Effective electron mass and volume per atom in a set of crystals of space group R3m

The table below lists the effective electron mass and volume per atom of 9 crystals of space group R3m, all calculated with PBEsol in VASP.

| crystal | electron mass (mₑ) | volume per atom (Å³) |
|---|---|---|
| MgZnTe2 | 0.114 | 30.6 |
| GaB4N5 | 0.479 | 6.9 |
| Al2Ga2SbAs3 | 0.039 | 24.3 |
| LiGaS2 | 0.192 | 19.6 |
| Al8Sb4As3P | 0.111 | 25.7 |
| AlGaAsP | 0.118 | 21.5 |
| Al3B4N7 | 0.423 | 7.8 |
| VCu3Se3S | 1.502 | 20.4 |
| Cd8TeSe4S3 | 0.060 | 27.6 |

On the whole, the volume per atom goes down as the effective electron mass goes up: where the effective electron mass is larger, the volume per atom tends to be smaller. Not every pair fits. MgZnTe2 has an effective electron mass of 0.114 mₑ and Al2Ga2SbAs3 one of 0.039 mₑ, so the effective electron mass of MgZnTe2 is larger, but the volume per atom of MgZnTe2 is larger: 30.6 Å³, compared with 24.3 Å³ for Al2Ga2SbAs3. The tendency does not hold for VCu3Se3S and Al3B4N7 either. The effective electron mass is larger for VCu3Se3S (1.502 mₑ) than for Al3B4N7 (0.423 mₑ), but the volume per atom of VCu3Se3S is larger, 20.4 Å³ as opposed to 7.8 Å³. MgZnTe2 has the largest volume per atom here, 30.6 Å³, while GaB4N5 has the smallest volume per atom, 6.9 Å³.